# Crystals that contain oxygen: minimum direct gap and effective electron mass

I computed minimum direct gap and effective electron mass for 14 crystals that contain oxygen with LDA, using SIESTA 5.4.2. The results are in the table. Structural relaxation was done separately, with r2SCAN. The mean atomic mass follows from the formula alone.

| crystal | structure | minimum direct gap (eV) | electron mass (mₑ) | mean atomic mass (u) |
|---|---|---|---|---|
| AlHO2 | Pmn2_1 | 6.026 | 0.413 | 15.0 |
| ZrSi2O6 | C222 | 5.209 | 0.602 | 27.0 |
| ZnCO3 | R-3c | 4.793 | 0.683 | 25.1 |
| Al2PbB2O7 | R32 | 4.413 | 1.624 | 32.9 |
| SrZrO3 | Pnma | 3.621 | 0.663 | 45.4 |
| Al2Ga2SiO8 | Cm | 3.357 | 0.371 | 26.9 |
| GaHO2 | Pmn2_1 | 3.276 | 0.293 | 25.7 |
| Li3SbO4 | P-43n | 2.389 | 0.502 | 25.8 |
| WSnO5 | C2 | 2.315 | 1.206 | 54.6 |
| Sc2ZrPbO6 | R32 | 2.299 | 0.773 | 48.4 |
| TiO2 | Pbca | 2.178 | 1.207 | 26.6 |
| BaCaSn2O6 | P4/mmm | 1.580 | 0.167 | 51.1 |
| TaNbAg2O6 | R-3 | 1.500 | 0.422 | 58.6 |
| KScAg4O4 | I-4m2 | 1.083 | 0.327 | 58.0 |

I find no clear relation between the effective electron mass and the minimum direct gap in this table. The effective electron mass ranges from 0.167 mₑ for BaCaSn2O6 to 1.624 mₑ for Al2PbB2O7.